### Crystals with the fcc structure, calculated elastic constant C11, elastic constant C12, Young's modulus and lattice parameter a

For 6 crystals with the fcc structure, the elastic constant C11, elastic constant C12, Young's modulus and lattice parameter a were calculated with RPBE in the unnamed plane-wave code. The values are given below.

| crystal | C11 (GPa) | C12 (GPa) | Young's modulus (GPa) | a (Å) |
|---|---|---|---|---|
| Au | 134.2 | 115.09 | 45.33 | 4.20 |
| Pd | 176.8 | 133.43 | 106.75 | 3.98 |
| Ru | 453.4 | 209.80 | 453.25 | 3.83 |
| Cu | 158.2 | 108.91 | 125.96 | 3.67 |
| Co | 261.9 | 149.00 | 239.58 | 3.55 |
| Ni | 256.5 | 141.15 | 232.40 | 3.55 |

Crystals with a higher elastic constant C11 mostly have a higher elastic constant C12 as well. An exception is Cu: its elastic constant C11 is higher than that of Au (158.2 GPa against 134.2 GPa), yet its elastic constant C12 is lower (108.91 GPa against 115.09 GPa). The elastic constant C11 of Ru, 453.4 GPa, is the highest elastic constant C11 in the table. At the other end stands Au with 134.2 GPa.